Point defects in crystals that contain cobalt: maximum atomic spin moment and distance to the site's neighbours

Each row of the table belongs to one of 9 point defects in crystals that contain cobalt and shows its maximum atomic spin moment and distance to the site's neighbours, as GPAW calculates them with PBE.

```
crystal	crystal structure	defect	max. spin moment of an atom (μB)	mean distance to neighbours (Å)
Co2B	I4/mcm	C-doped, cell of 24 atoms	1.1	2.1309
Co3Cu	P-6m2	16.7% Ni	1.7	2.4880
GaCo	CsCl type	Al-doped, cell of 32 atoms	0.1	2.5019
Co	P6_3/mmc	25% Fe	2.4	2.5258
Co3Sn2S2	R-3m	Ge-doped, cell of 28 atoms	0.4	2.5770
Co3Cu3Pt2	P-4m2	25% Ir	1.9	2.6126
Co3Ni4Pt	P4/mmm	25% Cu	1.8	2.6166
Co2Rh	P-6m2	4.17% Au	2.0	2.6538
Fe5CoRh4	P4/m	20% Pt	3.0	2.7550
```

Of all entries, Fe5CoRh4 with 20% Pt has the largest maximum atomic spin moment, at 3.0 μB, and Al-doped GaCo the smallest maximum atomic spin moment, at 0.1 μB. When we move to crystals whose distance to the site's neighbours is larger, the maximum atomic spin moment mostly becomes larger too. Co3Ni4Pt with 25% Cu runs against this tendency: its distance to the site's neighbours is larger than that of Co with 25% Fe (2.6166 Å against 2.5258 Å), yet its maximum atomic spin moment is smaller (1.8 μB against 2.4 μB).